# Ionisation energy and band gap of films with (11-20) faces from calculation

The table below gives the ionisation energy and band gap for 9 films with (11-20) faces. All values were obtained from HSE06 calculations carried out in the unnamed code. The crystal structures used in these calculations had been relaxed beforehand with r2SCAN.

| crystal | crystal structure | film | ionisation energy (eV) | band gap (eV) |
|---|---|---|---|---|
| MgZn2Cd2Te5(11-20) | R3m | 4.5 Å | 6.01 | 3.08 |
| CuSiAsS(11-20) | R3m | 7.5 Å | 5.79 | 1.25 |
| CuGeAsSe(11-20) | R3m | 3.9 Å | 5.71 | 1.70 |
| GaInAs2(11-20) | R3m | 12.5 Å | 5.26 | 1.40 |
| MgZn2N2(11-20) | P-3m1 | 5.0 Å | 5.21 | 0.74 |
| ScInCu2O4(11-20) | P-3m1 | 6.5 Å | 5.13 | 1.83 |
| SnPbSe2(11-20) | R-3m | 13.0 Å | 4.73 | 1.15 |
| MgMoN2(11-20) | P6_3/mmc | 4.3 Å | 4.15 | 0.50 |
| LiNbO2(11-20) | P6_3/mmc | 5.7 Å | 3.05 | 0.67 |

For the majority of entries, a crystal whose band gap is larger than that of another also has a higher ionisation energy. Comparing ScInCu2O4(11-20) and CuSiAsS(11-20) shows a deviation from this behaviour, since ScInCu2O4(11-20) combines a larger band gap (1.83 eV against 1.25 eV) with an ionisation energy that is lower (5.13 eV against 5.79 eV). The band gap ranges from 0.50 eV for MgMoN2(11-20) to 3.08 eV for MgZn2Cd2Te5(11-20).